Below are the defect formation energy and outward shift of the neighbours of 11 point defects in crystals that contain sulfur. They come from PBE+D3(BJ) calculations in GPAW.

| crystal | crystal structure | defect | defect formation energy (eV) | mean outward shift of neighbours (Å) |
|---|---|---|---|---|
| TiS2 | CdI2 type | Ti vacancy, cell of 26 atoms | 2.5 | 0.03 |
| TaWSe2S2 | P3m1 | Ta-on-W antisite, cell of 24 atoms | -0.7 | 0.03 |
| GeSeS | P3m1 | Se-on-S antisite (site 1 of 2), cell of 24 atoms | 0.3 | 0.03 |
| W2Mo2Se3S5 | Pm | S-on-Mo antisite (next to 5 S and 1 Se), cell of 24 atoms | 5.6 | 0.02 |
| SnSeS | P3m1 | Se vacancy (site 2 of 2), cell of 23 atoms | 1.3 | 0.00 |
| Mo2TeSe2S | P3m1 | S vacancy, cell of 23 atoms | 3.6 | -0.02 |
| ZrHfSe2S2 | Pm | S-on-Se antisite (next to 2 Hf and 1 Zr), cell of 24 atoms | -0.5 | -0.03 |
| Al2SeS | R3m | S-on-Se antisite, cell of 28 atoms | -0.6 | -0.04 |
| NbWMo2S8 | Pmm2 | S vacancy (site 4 of 4), cell of 23 atoms | 3.3 | -0.05 |
| Mo2TeS3 | P3m1 | Mo vacancy (next to 3 S and 3 Te), cell of 23 atoms | 4.0 | -0.07 |
| Ga4Te2SeS | P3m1 | Te vacancy (site 1 of 2), cell of 31 atoms | 2.1 | -0.29 |

For the 3 crystals that contain tellurium, the outward shift of the neighbours averages -0.13 Å. The remaining crystals average 0.00 Å. No clear trend connects the outward shift of the neighbours with the defect formation energy in this set.